This section records the maximum shift of a host atom and outward shift of the neighbours calculated for 9 point defects in crystals that contain nitrogen. All values came from SevenNet-0+D3(BJ) calculations carried out in SevenNet 0.13.0.

| crystal | crystal structure | defect | max. shift of a host atom (Å) | mean outward shift of neighbours (Å) |
|---|---|---|---|---|
| Si5GeN8 | I-4 | Ge-on-Si antisite (site 1 of 2), cell of 28 atoms | 0.1 | 0.093 |
| ScAlGa2N4 | P3m1 | Al vacancy, cell of 31 atoms | 0.4 | 0.315 |
| Al3NO3 | R-3m | Al vacancy (next to 1 N and 3 O), cell of 27 atoms | 0.1 | 0.117 |
| NaTaN2 | R-3m | Ta vacancy, cell of 27 atoms | 0.3 | 0.255 |
| Si3N4 | I-43d | N vacancy, cell of 27 atoms | 0.1 | −0.137 |
| MgGeN2 | P3m1 | N vacancy (next to 3 Ge and 1 Mg), +2% biaxial strain in the (0001) plane, cell of 35 atoms | 0.1 | −0.008 |
| Sc2Al3GaN6 | Cm | Sc vacancy (site 1 of 2), cell of 35 atoms | 0.2 | 0.042 |
| Y3Sc4N7 | C2/m | Y vacancy (site 1 of 2), cell of 41 atoms | 0.2 | 0.146 |
| Nb2VN3 | Pmn2_1 | Nb vacancy (site 1 of 2), cell of 23 atoms | 0.2 | 0.065 |

The largest outward shift of the neighbours in the table was that of the Al vacancy in ScAlGa2N4 (0.315 Å), and the smallest was that of the N vacancy in Si3N4 (−0.137 Å). On the whole, where the maximum shift of a host atom was larger, the outward shift of the neighbours was larger too. This tendency did not hold for the Sc vacancy in Sc2Al3GaN6 and the Al vacancy in Al3NO3. Although the Sc vacancy in Sc2Al3GaN6 had the larger maximum shift of a host atom (0.2 Å against 0.1 Å), its outward shift of the neighbours of 0.042 Å was smaller than the 0.117 Å of the Al vacancy in Al3NO3.